The table we put together listed the mean nearest-neighbour distance, density of states near the Fermi level, surface energy and work function of 8 films that contain titanium, all calculated with LDA in CP2K.

| crystal | crystal structure | film | mean nearest-neighbour distance (Å) | DOS within 0.2 eV of the Fermi level (states/eV per atom) | surface energy (J/m²) | work function (eV) |
|---|---|---|---|---|---|---|
| Ti2N(001) | rutile | 6.0 Å | 1.952 | 1.02 | 3.2 | 3.147 |
| Ti5VN6(100) | C2/m | 6.3 Å | 2.013 | 0.44 | 1.6 | 3.224 |
| Ti2CO(11-20) | R-3m | 7.5 Å | 2.019 | 0.46 | 3.2 | 3.423 |
| Ti4CN(100) | I-4m2 | 6.2 Å | 2.017 | 0.72 | 2.3 | 3.615 |
| TiSi2(100) | Fddd | 5.9 Å | 2.429 | 0.68 | 2.5 | 3.903 |
| TiSi(100) | Cmmm | 3.6 Å | 2.653 | 1.02 | 2.0 | 3.904 |
| TiNiSi2(100) | Pmmn | 9.6 Å | 2.310 | 0.57 | 1.7 | 4.749 |
| TiNiSi4(11-20) | R-3m | 5.5 Å | 2.300 | 0.58 | 1.8 | 4.779 |

TiNiSi4(11-20) stood out with the largest work function of the set, 4.779 eV, and Ti2N(001) with the smallest work function, 3.147 eV. When we lined up work function against mean nearest-neighbour distance, the crystals with a larger work function mostly had a larger mean nearest-neighbour distance too, though not in every case. TiNiSi4(11-20) and TiSi2(100) were among the cases that broke the trend. With 4.779 eV, TiNiSi4(11-20) had a work function that was larger than the 3.903 eV of TiSi2(100), and still its mean nearest-neighbour distance of 2.300 Å was smaller than the 2.429 Å of TiSi2(100). Averaged over the 4 crystals that contain silicon, the work function came to 4.334 eV, and over the rest to 3.352 eV.